# Table of shear modulus and elastic constant C12: crystals of space group P4/mmm

For each of 15 crystals of space group P4/mmm, the table lists the shear modulus and elastic constant C12. These are computed values, obtained with MACE-MPA-0 as implemented in MACE.

```
crystal	shear modulus (GPa)	C12 (GPa)
CsSnI2Cl	9	5.71
NiIrSn4	28	79.08
ZrTi2MoN4	99	245.56
HfNiSi2	57	154.91
Cs2LiGaI6	4	5.66
Mg5ZnO6	103	53.76
Cd2Sn2Te3Se	19	34.17
Nb4Cu3Ir	49	158.31
ScBN2	124	100.62
BaCaHf2O6	87	92.03
YCd4SbS4	19	38.61
ZrNbN2	95	290.23
CoRuSi2	88	190.60
Fe2NiCu	71	74.70
Gd4BiSbO4	33	73.45
```

The highest elastic constant C12 in the table belongs to ZrNbN2, at 290.23 GPa. The lowest belongs to Cs2LiGaI6, at 5.66 GPa. Crystals with a higher shear modulus mostly have a higher elastic constant C12 as well. The tendency does not hold for Mg5ZnO6 and Nb4Cu3Ir. With 103 GPa against 49 GPa, Mg5ZnO6 has the higher shear modulus, but with 53.76 GPa against 158.31 GPa, its elastic constant C12 is lower.